Calculated formation energy, density of states near the Fermi level and volume per atom of crystals of two elements

We look at 15 crystals of two elements in this table. The columns hold the formation energy, density of states near the Fermi level and volume per atom. Every value was calculated with VASP 6.6.1 using LDA.

```
crystal    structure  formation energy (eV/atom)  DOS within 0.2 eV of the Fermi level (states/eV per atom)  volume per atom (Å³)
CrNi4           I4/m                      -0.044                                                      1.205                  10.1
Ni2Cu5          R-3m                      -0.006                                                      0.523                  10.6
TaNb            Cmmm                       0.001                                                      1.359                  17.2
Al3Ru2        I4/mmm                      -0.680                                                      0.269                  13.2
PtTe2      CdI2 type                      -0.421                                                      0.407                  23.8
MoAs          I4_1md                      -0.271                                                      0.693                  15.7
Ag3Sn     Cu3Au type                      -0.022                                                      0.285                  17.6
Au4C3           R-3m                       1.655                                                      0.424                  13.8
BiSb     zinc blende                       0.338                                                      0.510                  42.5
TiAl2           Cmmm                      -0.454                                                      0.433                  15.2
RbC8          P6/mmm                      -0.057                                                      0.235                  12.9
TiB             Pnma                      -0.891                                                      0.506                  10.2
NbCu       CsCl type                       0.204                                                      0.656                  14.5
ThSi2         P6/mmm                      -0.667                                                      0.519                  19.7
CaCd2         I4/mmm                      -0.310                                                      0.419                  23.3
```

In this set, BiSb has the largest volume per atom: 42.5 Å³. CrNi4 lies at the other end, with 10.1 Å³. In this table, knowing the volume per atom of a crystal tells you little about its density of states near the Fermi level. The two are not clearly linked. The volume per atom of CrNi4 is 10.1 Å³. That of TiB is 10.2 Å³, almost the same. The density of states near the Fermi level values are 1.205 states/eV per atom and 0.506 states/eV per atom. These differ clearly.